The table lists the density, band gap and mean nearest-neighbour distance of 11 crystals of space group R-3, calculated with PBEsol in VASP 6.6.1. We take the mean atomic mass from the chemical formula. No calculation is needed for it.

| crystal | density (g/cm³) | band gap (eV) | mean atomic mass (u) | mean nearest-neighbour distance (Å) |
|---|---|---|---|---|
| BaMo6S8 | 5.67 | 0.0 | 64.63 | 2.432 |
| La2ZnSnO6 | 7.17 | 3.0 | 55.79 | 2.120 |
| Ba2Zr2Hf3O12 | 7.49 | 4.4 | 62.35 | 2.110 |
| CrMo2N3 | 8.59 | 0.0 | 47.65 | 2.070 |
| La4Zr2SiO12 | 6.72 | 4.2 | 50.43 | 2.032 |
| ZnMoO3 | 6.58 | 0.0 | 41.87 | 1.984 |
| Ti3SnO8 | 5.46 | 1.7 | 32.53 | 1.978 |
| TiZnO3 | 5.22 | 3.0 | 32.25 | 1.902 |
| CaTi4P6O24 | 2.93 | 2.9 | 22.90 | 1.602 |
| KAuC2N2 | 3.65 | 2.4 | 48.02 | 1.577 |
| MgTiB2O6 | 3.47 | 3.0 | 18.98 | 1.515 |

In most cases, a crystal with a higher density also shows a larger mean nearest-neighbour distance. Compare CrMo2N3 with BaMo6S8: the density is 8.59 g/cm³ for CrMo2N3 and 5.67 g/cm³ for BaMo6S8, while the mean nearest-neighbour distance is 2.070 Å and 2.432 Å. So the crystal with the higher density here has the smaller mean nearest-neighbour distance. Of all entries, CrMo2N3 has the highest density, at 8.59 g/cm³, and CaTi4P6O24 the lowest density, at 2.93 g/cm³.